## Calculated band gaps of crystals of space group R-3

For 8 crystals of space group R-3, we calculated band gaps with r2SCAN in VASP. The results are in the table. Before the calculations, the structures were relaxed with PBEsol. The mean atomic mass is not a calculated result. It follows from the formula.

| crystal | band gap (eV) | mean atomic mass (u) |
|---|---|---|
| Sn | 0.00 | 118.71 |
| TiZnI6 | 0.61 | 109.33 |
| La4Hf3O12 | 4.84 | 67.53 |
| CaY2CrO6 | 0.00 | 36.59 |
| CaMnO3 | 2.47 | 28.60 |
| Li8PbO6 | 3.02 | 23.91 |
| Li8SnO6 | 4.86 | 18.01 |
| Li8GeO6 | 4.95 | 14.94 |

The series Li8GeO6 4.95 eV, Li8SnO6 4.86 eV, Li8PbO6 3.02 eV shows the band gap decreasing steadily down the group. The band gap and the mean atomic mass mostly run against each other: a larger band gap usually means a lower mean atomic mass. The trend fails for La4Hf3O12 and CaMnO3. La4Hf3O12 has the larger band gap of the two, 4.84 eV against 2.47 eV. Still, its mean atomic mass is higher, at 67.53 u against 28.60 u. La4Hf3O12 and Li8SnO6 match closely in band gap, at 4.84 eV and 4.86 eV. In mean atomic mass they differ clearly, at 67.53 u and 18.01 u. For the 3 crystals that contain lithium, the band gap averages 4.28 eV. The remaining crystals average 1.58 eV.